### Calculated elastic constant C33 and lattice parameter a for crystals of space group P-6m2

Entries: 7 crystals of space group P-6m2. Columns: elastic constant C33 and lattice parameter a, as calculated with HSE06 in VASP.

| crystal | C33 (GPa) | a (Å) |
|---|---|---|
| CsZnSb | 38 | 4.59 |
| Ga2CuAgO4 | 469 | 2.99 |
| Y2CuAgO4 | 273 | 3.51 |
| Al2CuAgO4 | 545 | 2.87 |
| CsZnAs | 56 | 4.27 |
| Sc2CuAgO4 | 363 | 3.23 |
| CsZnP | 60 | 4.13 |

Ranked by lattice parameter a, the crystals stand in the reverse order of their ranking by elastic constant C33, with no exception. The 4 crystals that contain oxygen have a mean elastic constant C33 of 412 GPa. The others average 51 GPa.